### Volume per atom and maximum zone-centre phonon frequency without LO shift of crystals that contain silicon

The table below lists the volume per atom and maximum zone-centre phonon frequency without LO shift of 12 crystals that contain silicon, as calculated with PET-OMat-S in UPET 0.3.1.

| crystal | structure | volume per atom (Å³) | max. phonon at Γ, no LO shift (cm⁻¹) |
|---|---|---|---|
| NbAlSiC | P-3m1 | 13.77 | 647 |
| HfVSiC | R3m | 13.63 | 624 |
| Si7Pb | R3m | 22.56 | 482 |
| W2MoSi6 | Fmmm | 13.64 | 429 |
| Si5Ge8Sn3 | Cm | 24.62 | 379 |
| CuSi2 | I4/mcm | 14.04 | 304 |
| Na6WSiO8 | P2 | 12.30 | 822 |
| Si3Ge3N8 | C2 | 10.67 | 893 |
| Ni2IrRuSi8 | P4/mmm | 14.36 | 405 |
| SiGe11 | Cm | 23.60 | 367 |
| Pd4SiGe3 | Pm | 16.24 | 322 |
| PtMoSi | half-Heusler | 17.39 | 216 |

Of the crystals listed, Si3Ge3N8 has the highest maximum zone-centre phonon frequency without LO shift, 893 cm⁻¹, and PtMoSi the lowest, 216 cm⁻¹. The maximum zone-centre phonon frequency without LO shift and the volume per atom tend to move in opposite directions: where the maximum zone-centre phonon frequency without LO shift is higher, the volume per atom is usually smaller. Compare Si7Pb with CuSi2. The maximum zone-centre phonon frequency without LO shift is higher for Si7Pb (482 cm⁻¹, against 304 cm⁻¹), while the volume per atom of Si7Pb is larger (22.56 Å³, against 14.04 Å³).

Calculations of this kind do not show whether all of these crystals can be made, and some of them exist only on paper.